Below are 6 sheets that contain selenium with their density of states near the Fermi level and work function. The values come from calculations with PBEsol, run in VASP 6.6.1. Before these calculations, all crystal structures had been relaxed with PBE+D3(BJ).

| crystal | form | DOS within 0.2 eV of the Fermi level (states/eV per atom) | work function (eV) |
|---|---|---|---|
| Hf3SnSe8 | 2 layers | 0.14 | 5.74 |
| GeSeS | 4 layers | 0.15 | 5.71 |
| TiSnSe4 | 3 layers | 0.26 | 5.75 |
| TiSe2 | single layer | 0.32 | 5.35 |
| MoSnSe2S2 | 2 layers | 0.36 | 5.64 |
| NbSnSe2S2 | 3 layers | 0.40 | 5.47 |

In general, the larger the work function, the lower the density of states near the Fermi level. An exception is TiSnSe4. It has a larger work function than Hf3SnSe8 (5.75 eV and 5.74 eV), yet a higher density of states near the Fermi level (0.26 states/eV per atom and 0.14 states/eV per atom). At 5.75 eV, the work function of TiSnSe4 is the largest here. The work function of TiSe2, 5.35 eV, is the smallest.